Films that contain sulfur, band gap, surface energy and ionisation energy

Calculated with PBE in VASP 6.6.1, the band gap, surface energy and ionisation energy of 19 films that contain sulfur are listed here.

```
crystal,crystal structure,film,band gap (eV),surface energy (J/m²),ionisation energy (eV)
Sn2SeS(100),Pmn2_1,4.1 Å,0.88,0.196,4.90
ScInS3(10-10),P6_3/mmc,14.4 Å,0.93,0.425,5.58
ZnHg2SeS2(11-20),P3m1,8.3 Å,1.00,0.111,5.66
Cd5Te2S3(100),I-4m2,6.6 Å,1.06,0.285,5.18
ZnHg2Se2S(010),Cm,6.3 Å,1.07,0.210,5.59
Cd3Hg2SeS4(11-20),R3m,8.5 Å,1.17,0.237,5.77
AgBiS2(11-20),R-3m,4.0 Å,1.42,0.182,4.81
KSbS2(001),C2/c,11.9 Å,1.47,0.130,4.78
Cd4HgS5(11-20),R3m,6.3 Å,1.52,0.339,5.82
Cd3HgSe2S2(010),Cm,6.5 Å,1.56,0.246,5.81
Zn6Se5S(010),Cm,12.1 Å,1.74,0.308,5.75
Zn2TeS(11-20),R3m,8.2 Å,1.81,0.171,5.50
LiGaS2(11-20),R3m,9.0 Å,1.92,0.172,5.94
Cd3TeSeS(010),Cm,4.4 Å,2.00,0.195,5.72
MgCdSeS(11-20),P3m1,8.4 Å,2.13,0.326,6.06
BiSI(010),Pnma,8.3 Å,2.15,0.187,5.97
MgZn2SeS2(11-20),P3m1,7.9 Å,2.45,0.345,6.09
KLi2PS4(100),I-42m,6.5 Å,2.74,0.210,5.63
CaSO4(110),F-43m,6.0 Å,5.06,0.189,7.39
```

A larger band gap tends to go with a higher ionisation energy, though not without exceptions. An exception is Zn2TeS(11-20). Its band gap, 1.81 eV, is larger than that of Cd3Hg2SeS4(11-20), 1.17 eV, but its ionisation energy, 5.50 eV, is lower than the 5.77 eV of Cd3Hg2SeS4(11-20). KLi2PS4(100) and Cd4HgS5(11-20) are also an exception: KLi2PS4(100) has the larger band gap (2.74 eV against 1.52 eV), yet its ionisation energy is lower (5.63 eV against 5.82 eV).